### Computed band gaps for crystals that contain zinc

I computed the band gaps for 8 crystals that contain zinc with PW91, using Quantum ESPRESSO, and collect the results in the following table. Before these calculations, I relaxed the crystal structures with PBEsol. Unlike the other columns, the mean atomic mass comes from the formula and not from any calculation. PW91 usually underestimates band gaps compared with measurement.

```
crystal	structure	band gap (eV)	mean atomic mass (u)
ScZnAlO4	R3m	3.317	28.76
MgZn3S4	P3m1	2.317	43.59
Zn8SeS7	P3m1	1.646	51.65
Zn3As2	Pn-3m	0.000	69.20
ZnCuSe2	R3m	0.000	71.72
Zn5TeSe3S	Imm2	1.098	72.35
Zn2CdSn	F-43m	0.000	90.47
ZnPdRuPb	P4mm	0.000	120.02
```

Crystals with a larger band gap mostly have a lower mean atomic mass. One counterexample is Zn5TeSe3S compared with Zn3As2. Its band gap is larger (1.098 eV versus 0.000 eV), while its mean atomic mass is higher (72.35 u versus 69.20 u).